# Density of states near the Fermi level and maximum atomic spin moment of point defects in crystals that contain manganese, calculated values

This brief covers 9 point defects in crystals that contain manganese. Their density of states near the Fermi level and maximum atomic spin moment, as listed in the table, were calculated with PBE in CP2K 2026.2. Prior to these calculations, all structures were relaxed using PBEsol.

| crystal | crystal structure | defect | DOS within 0.4 eV of the Fermi level (states/eV per atom) | max. spin moment of an atom (μB) |
|---|---|---|---|---|
| MnB2 | P6/mmm | Fe-doped, cell of 24 atoms | 0.264 | 2.522 |
| MnCu2SnS4 | I-42m | 25% Pd | 0.311 | 4.348 |
| CaMn2Te3 | P-3m1 | Ca vacancy, cell of 23 atoms | 0.346 | 4.718 |
| BaMn2As2 | I4/mmm | Ba vacancy, cell of 24 atoms | 0.380 | 3.609 |
| TaMnAl10 | P312 | Al vacancy (site 2 of 5), cell of 35 atoms | 0.405 | 1.304 |
| Na2Mn2SbAs | P4mm | 25% Cu | 0.498 | 4.228 |
| LaMn2Si2 | I4/mmm | 25% Sb, −1.5% biaxial strain in the (001) plane | 0.555 | 2.179 |
| MnAlIn | Fmmm | 12.5% Ge | 0.581 | 2.293 |
| La2MnCoSi2 | P-4m2 | Ca-doped, cell of 24 atoms | 0.859 | 0.000 |

In terms of maximum atomic spin moment, the Ca vacancy in CaMn2Te3 (4.718 μB) and Ca-doped La2MnCoSi2 (0.000 μB) mark the two ends of the range. A larger maximum atomic spin moment is, for the most part, accompanied by a lower density of states near the Fermi level. The tendency does not hold for the Ca vacancy in CaMn2Te3 and Fe-doped MnB2. Although the Ca vacancy in CaMn2Te3 has a larger maximum atomic spin moment (4.718 μB, against 2.522 μB for Fe-doped MnB2), its density of states near the Fermi level of 0.346 states/eV per atom is higher than the 0.264 states/eV per atom of Fe-doped MnB2. The comparison of MnAlIn with 12.5% Ge with the Al vacancy in TaMnAl10 yields a further exception. Of the two, MnAlIn with 12.5% Ge has the larger maximum atomic spin moment, 2.293 μB as opposed to 1.304 μB. Its density of states near the Fermi level, however, is higher: 0.581 states/eV per atom for MnAlIn with 12.5% Ge against 0.405 states/eV per atom for the Al vacancy in TaMnAl10.